Using FLEUR at the WC level, we obtain the minimum direct gaps for 11 crystals that contain magnesium. The table below summarizes them. Before these calculations, we relax the crystal structures with PBE. The calculations do not produce the mean atomic mass. We obtain it from the formula.

```
crystal           mean atomic mass (u)  minimum direct gap (eV)
SrMgS2 (R-3m)                       44                      2.9
MgZnTe2 (P3m1)                      86                      1.1
SrMg2Bi2 (P-3m1)                   111                      0.4
Mg3ZnO4 (Pm-3m)                     25                      3.1
BaMg2Sb2 (P-3m1)                    86                      1.4
MgZnCdO3 (Imm2)                     42                      0.7
CaMg2Sb2 (P-3m1)                    66                      1.4
MgZnO2 (Pmmn)                       30                      2.0
MgTe (P6_422)                       76                      1.5
MgF2 (rutile)                       21                      6.8
MgTiO3 (R-3)                        24                      3.5
```

Among these crystals, MgF2 has the largest minimum direct gap, 6.8 eV, and SrMg2Bi2 the smallest, 0.4 eV. The table shows a general tendency for the minimum direct gap to drop as the mean atomic mass grows. One exception concerns MgTe and MgZnCdO3: MgTe has the higher mean atomic mass, 76 u compared with 42 u, but its minimum direct gap, 1.5 eV, is larger than the 0.7 eV of MgZnCdO3.